For 6 point defects in crystals that contain germanium I have computed the defect formation energy, density of states near the Fermi level and outward shift of the neighbours with PBEsol, using VASP 6.6.1. The results are collected in the table below.

| crystal | crystal structure | defect | defect formation energy (eV) | DOS within 0.4 eV of the Fermi level (states/eV per atom) | mean outward shift of neighbours (Å) |
|---|---|---|---|---|---|
| Si3Ge2Sn3C4 | Cm | Ge-on-Sn antisite (next to 4 C), cell of 36 atoms | 0.59 | 0.192 | 0.1 |
| Co4SiGe | Pmc2_1 | Ge-on-Co antisite (next to 8 Co, 2 Ge and 3 Si), cell of 24 atoms | 1.52 | 0.894 | 0.0 |
| Si2Ge3C | Cm | Ge-on-Si antisite (next to 2 C), cell of 36 atoms | 0.25 | 0.100 | 0.1 |
| Pt4Si3Ge | Pmc2_1 | Si vacancy (site 2 of 3), cell of 31 atoms | 1.35 | 0.244 | 0.0 |
| Si4GeC | P3m1 | Si vacancy (site 2 of 4), cell of 23 atoms | 3.05 | 0.215 | 0.2 |
| WSiGe | I4mm | Ge-on-Si antisite, cell of 27 atoms | 0.61 | 0.203 | 0.0 |

By and large, density of states near the Fermi level and defect formation energy move in the same direction in this table. I note an exception in the Ge-on-Co antisite in Co4SiGe and the Si vacancy in Si4GeC. Although the Ge-on-Co antisite in Co4SiGe has a higher density of states near the Fermi level (0.894 states/eV per atom) than the Si vacancy in Si4GeC (0.215 states/eV per atom), its defect formation energy of 1.52 eV is lower than the 3.05 eV found for the Si vacancy in Si4GeC.

The 3 crystals that contain carbon have a mean density of states near the Fermi level of 0.169 states/eV per atom, the others one of 0.447 states/eV per atom. The density of states near the Fermi level ranges from 0.100 states/eV per atom for the Ge-on-Si antisite in Si2Ge3C to 0.894 states/eV per atom for the Ge-on-Co antisite in Co4SiGe.